The table below lists the maximum shift of a host atom, defect formation energy, outward shift of the neighbours and density of states near the Fermi level of 9 silicon vacancies, all calculated with PBEsol in the unnamed plane-wave code.

| crystal | crystal structure | defect | max. shift of a host atom (Å) | defect formation energy (eV) | mean outward shift of neighbours (Å) | DOS within 0.4 eV of the Fermi level (states/eV per atom) |
|---|---|---|---|---|---|---|
| HfSi2 | Cmcm | Si vacancy (next to 6 Hf and 2 Si), cell of 29 atoms | 0.290 | 0.055 | -0.1 | 0.239 |
| MoSiC2 | P3m1 | Si vacancy (site 1 of 2), cell of 31 atoms | 0.218 | 5.765 | 0.2 | 0.419 |
| HfTiSi2Ge2 | F222 | Si vacancy, cell of 35 atoms | 0.069 | 2.413 | 0.0 | 0.441 |
| ZrTiSi4 | Amm2 | Si vacancy (site 4 of 4), cell of 53 atoms | 0.093 | 1.687 | 0.0 | 0.277 |
| Si3C | Pm | Si vacancy (site 2 of 9), cell of 23 atoms | 1.143 | 0.435 | -0.5 | 0.191 |
| TiWSi3C5 | P3m1 | Si vacancy (site 3 of 3), cell of 39 atoms | 0.247 | 5.310 | 0.2 | 0.290 |
| TaW2Si6 | C2/m | Si vacancy (next to 5 Si, 3 Ta and 2 W), cell of 26 atoms | 0.085 | 3.190 | 0.0 | 0.345 |
| Pd2Si | Pnma | Si vacancy, cell of 23 atoms | 0.239 | 0.130 | 0.0 | 0.288 |
| CoNiSi4 | P4/mmm | Si vacancy, cell of 23 atoms | 0.048 | 2.454 | 0.0 | 0.310 |

By and large, the larger the outward shift of the neighbours, the higher the defect formation energy. Not every pair fits. With an outward shift of the neighbours of -0.1 Å, the Si vacancy in HfSi2 is ahead of the Si vacancy in Si3C at -0.5 Å, but its defect formation energy of 0.055 eV is lower than the 0.435 eV of the Si vacancy in Si3C. Looking at defect formation energy alone, the Si vacancy in MoSiC2 leads with 5.765 eV, and the Si vacancy in HfSi2 trails with 0.055 eV. Energies of the defects, all neutral, are given for atoms exchanged with the pure elements.